**Notes on ionisation energy, electron affinity and band gap of films that contain selenium**

Below are the ionisation energy, electron affinity and band gap for 7 films that contain selenium. All values are my own calculations, done with PBE+D3(BJ) in GPAW. Before these calculations I had relaxed all crystal structures with r2SCAN.

| crystal | crystal structure | film | ionisation energy (eV) | electron affinity (eV) | band gap (eV) |
|---|---|---|---|---|---|
| TlCuSe2(110) | I-42d | 8.3 Å | 4.895 | 4.69 | 0.2 |
| CdSe(10-10) | wurtzite | 11.4 Å | 5.714 | 4.49 | 1.2 |
| MgCdSe2(11-20) | R3m | 8.6 Å | 6.016 | 4.00 | 2.0 |
| Zn2CdSeS2(11-20) | P3m1 | 5.9 Å | 5.864 | 3.86 | 2.0 |
| MgSe(110) | zinc blende | 10.5 Å | 6.156 | 3.46 | 2.7 |
| Na4SeS(101) | P4/mmm | 11.5 Å | 3.993 | 1.74 | 2.3 |
| BeSe(110) | zinc blende | 20.1 Å | 5.846 | 1.66 | 4.2 |

Of all entries, BeSe(110) comes out with the largest band gap (4.2 eV). The smallest band gap is that of TlCuSe2(110), at 0.2 eV. As a rule in this table, a larger electron affinity goes together with a smaller band gap. I note MgSe(110) against Na4SeS(101) as an exception: the electron affinity is 3.46 eV vs. 1.74 eV, so the electron affinity of MgSe(110) is larger, while its band gap, 2.7 eV, is larger than the 2.3 eV I get for Na4SeS(101).